Elastic constant C13, elastic constant C12 and density in a set of crystals of two elements

Listed here are 18 crystals of two elements with their elastic constant C13, elastic constant C12 and density, calculated at the LDA level using GPAW 26.7.0.

```
crystal	C13 (GPa)	C12 (GPa)	density (g/cm³)
AlP (wurtzite)	47.8	64	2.40
Si3Ge (R-3m)	42.9	52	3.20
Si3Sn (R-3m)	39.6	51	3.71
GaP (wurtzite)	43.3	61	4.17
SiSe2 (I-42d)	28.3	-1	4.23
CdS (wurtzite)	51.4	59	5.05
MoS2 (P6_3/mmc)	12.1	60	5.24
BAs (wurtzite)	30.5	63	5.36
CdO (wurtzite)	104.8	122	6.92
WS2 (P6_3/mmc)	11.1	57	8.03
WSe2 (P6_3/mmc)	12.5	41	9.72
VPd (P4/mmm)	169.1	84	9.84
NbRh (P4/mmm)	194.7	140	10.84
TaP (I4_1md)	152.1	190	11.59
WB2 (P6/mmm)	282.1	163	13.39
HfN (NiAs type)	156.5	166	14.33
VIr (P4/mmm)	245.8	131	15.35
NbIr (P4/mmm)	228.8	147	15.57
```

As a tendency, the elastic constant C13 and the elastic constant C12 rise together: the crystals whose elastic constant C13 is higher are mostly those whose elastic constant C12 is higher. VIr does not fit this tendency: its elastic constant C13 is higher than that of TaP (245.8 GPa against 152.1 GPa), yet its elastic constant C12 is lower (131 GPa against 190 GPa). Another case I found runs against the trend as well. For Si3Sn the elastic constant C13 is 39.6 GPa and for MoS2 it is 12.1 GPa, so Si3Sn has the higher elastic constant C13. Even so, the elastic constant C12 of Si3Sn, 51 GPa, is lower than that of MoS2, 60 GPa. At 190 GPa, the elastic constant C12 of TaP is the highest in the set. The lowest elastic constant C12 belongs to SiSe2, with -1 GPa. Crystals that contain silicon, of which there are 3, average 34 GPa in elastic constant C12, while the others average 103 GPa.